**Computed formation energy, density and volume per atom of crystals that contain antimony**

This table gives computed formation energy, density and volume per atom for 9 crystals that contain antimony. The calculations used PBE as implemented in VASP.

```
crystal         structure  formation energy (eV/atom)  density (g/cm³)  volume per atom (Å³)
AlIn3Sb2P2           Pmm2                     -0.1731            4.756                29.544
InNiCuSb               Pm                     -0.0398            8.411                17.711
Mn2NiCuSb2            R3m                     -0.0638            7.269                18.108
Al2GaInSb2As2          C2                     -0.2351            4.658                28.156
CdFeCoSb2P6O24         R3                     -1.8167            3.758                13.136
BiSbP2O10             P-1                     -1.6106            4.798                13.662
Ge2BiSbSe5             Cm                     -0.2455            5.672                28.330
Al2Ga3Sb4P             Cm                     -0.1937            4.626                28.042
Pt6BiSb              I4mm                     -0.1143           17.527                17.779
```

The density reaches its maximum of 17.527 g/cm³ for Pt6BiSb. Its minimum, 3.758 g/cm³, belongs to CdFeCoSb2P6O24. In most cases, the crystals with a higher formation energy also have a higher density.

The trend does not hold for Al2Ga3Sb4P and BiSbP2O10. Al2Ga3Sb4P has a formation energy of -0.1937 eV/atom, which is higher than the -1.6106 eV/atom of BiSbP2O10. Its density of 4.626 g/cm³ is still lower than the 4.798 g/cm³ of BiSbP2O10. The comparison of AlIn3Sb2P2 with Ge2BiSbSe5 gives another counterexample. For AlIn3Sb2P2, the formation energy is -0.1731 eV/atom, and for Ge2BiSbSe5, it is -0.2455 eV/atom. Despite the higher formation energy, AlIn3Sb2P2 has a density of 4.756 g/cm³, which is lower than the 5.672 g/cm³ of Ge2BiSbSe5. The 4 crystals that contain phosphorus have a mean density of 4.485 g/cm³. The remaining crystals average 8.707 g/cm³. The volumes here come from PBE, which usually overestimates them slightly. As a result, densities are slightly underestimated.